Calculated with MACE-MPA-0 in MACE, the longitudinal speed of sound, elastic constant C33 and Young's modulus of 12 crystals that contain silicon are summarized in the following table.

```
crystal,structure,longitudinal speed of sound (km/s),C33 (GPa),Young's modulus (GPa)
Ru4Si3Pb,R3,5.1,195.3,188.6
TaVSi2,R-3m,5.1,150.3,165.0
Nb2NiRuSi2,R-3m,5.2,204.1,111.5
Pd3Ru3Si2Ge,P-6,5.2,181.5,166.4
NiRuSiGe,P4mm,5.3,193.8,107.7
HfTiNb2Si4,R3m,5.7,175.8,163.7
SiO2,P4_12_12,5.8,49.6,68.2
Si8SnC,R3m,6.4,151.6,81.8
Si2Ge,I-4m2,6.4,118.7,112.7
Zr2HfSiO8,R-3m,7.0,316.2,201.4
LuTaSi2O8,I-4m2,7.1,453.6,255.4
Y2Si3N4O3,P-42_1m,8.3,287.4,235.3
```

Across the table, Young's modulus and elastic constant C33 broadly rise together. Exceptions do occur. TaVSi2 has a higher Young's modulus than NiRuSiGe (165.0 GPa against 107.7 GPa), yet its elastic constant C33 is lower (150.3 GPa against 193.8 GPa). For the 4 entries that contain oxygen, the mean Young's modulus is 190.1 GPa, against 137.2 GPa for the others.